Surface energy and mean nearest-neighbour distance of films with (010) faces

Below are surface energy and mean nearest-neighbour distance for 17 films with (010) faces. Every value is a calculated result. The calculations used SevenNet-0+D3(BJ) and were run in SevenNet.

```
crystal           crystal structure    film  surface energy (J/m²)  mean nearest-neighbour distance (Å)
HfO2(010)                    P2_1/c   5.2 Å                   2.74                               1.9760
Ga2InAs3(010)                  Imm2  18.3 Å                   0.72                               2.4808
GeSnO4(010)                  P2_1/c   9.3 Å                   1.22                               1.9070
V2O5(010)                      Pmmn  11.6 Å                   0.74                               1.7200
TiSiO4(010)                    Cmmm   9.5 Å                   1.41                               1.8174
GaIn2As3(010)                    Cc  12.6 Å                   0.66                               2.5144
Sc4InN5(010)                   Immm   9.1 Å                   1.50                               2.1998
Au2O3(010)                     Fdd2  12.8 Å                   1.01                               1.9979
GaIn4Sb3As2(010)                 Cm   6.7 Å                   0.54                               2.6490
Sc2GaN3(010)                   Immm   4.5 Å                   1.42                               2.1188
CaF2(010)                      Pnma   7.3 Å                   0.81                               2.2612
SiGeO4(010)                  P2_1/c   8.7 Å                   1.29                               1.7747
HfSnO4(010)                    Cmmm  13.6 Å                   1.37                               2.0279
Al2InAs2P(010)                   Cm   4.1 Å                   0.71                               2.3980
Sc2TiSiO7(010)                   Cm   8.8 Å                   1.47                               1.7825
Al2GaSb3(010)                  Imm2  13.0 Å                   0.69                               2.6466
BaSeS(010)                       Cc   4.9 Å                   0.50                               2.5350
```

In this table, a larger mean nearest-neighbour distance tends to go with a lower surface energy. The tendency has exceptions. The tendency does not hold for every pair. For Sc4InN5(010), the mean nearest-neighbour distance is larger than for V2O5(010) (2.1998 Å and 1.7200 Å), but the surface energy is higher (1.50 J/m² and 0.74 J/m²). Of the crystals in the table, 4 contain arsenic. Their mean surface energy is 0.66 J/m². For the rest the mean is 1.24 J/m².